**Calculated net spin moment per atom and density of states near the Fermi level for elemental crystals**

This table holds net spin moment per atom and density of states near the Fermi level for 6 elemental crystals. The values come from WC calculations in FLEUR. The structures were relaxed beforehand with PBE.

| crystal | net moment per atom (μB) | DOS within 0.2 eV of the Fermi level (states/eV per atom) |
|---|---|---|
| Tm (hcp) | 1.06 | 11.7 |
| Sm (R-3m) | 6.53 | 7.7 |
| Ni (bcc) | 0.57 | 1.7 |
| Co (Fd-3m) | 1.73 | 1.2 |
| Fe (bcc) | 2.15 | 1.0 |
| Co (hcp) | 1.61 | 0.9 |

The net spin moment per atom ranges from 0.57 μB for Ni to 6.53 μB for Sm. The density of states near the Fermi level does not follow the net spin moment per atom in any clear way here.